**Calculated density, Young's modulus and elastic constant C11 for crystals of space group P-42m that contain sulfur**

The table lists density, Young's modulus and elastic constant C11 for 6 crystals of space group P-42m that contain sulfur. We compute every value with PBE, running the unnamed code.

```
crystal   density (g/cm³)  Young's modulus (GPa)  C11 (GPa)
In2HgS4               4.9                   42.0       46.2
Li6WGeS8              2.1                   11.5       27.0
Sc2HgS4               3.7                   27.4       37.9
Ga2HgS4               4.7                   56.4       65.0
Li6WSnS8              2.2                   11.3       26.0
Li6WSiS8              1.9                   11.8       28.2
```

The table shows a clear tendency. Crystals whose density is higher mostly have an elastic constant C11 that is higher too. Take Li6WSnS8 and Li6WSiS8. The density of Li6WSnS8 is higher, 2.2 g/cm³ against 1.9 g/cm³, but its elastic constant C11, 26.0 GPa, is lower than that of Li6WSiS8, 28.2 GPa. If we split the table, the 3 crystals that contain tungsten average 2.1 g/cm³ in density, while the rest average 4.4 g/cm³.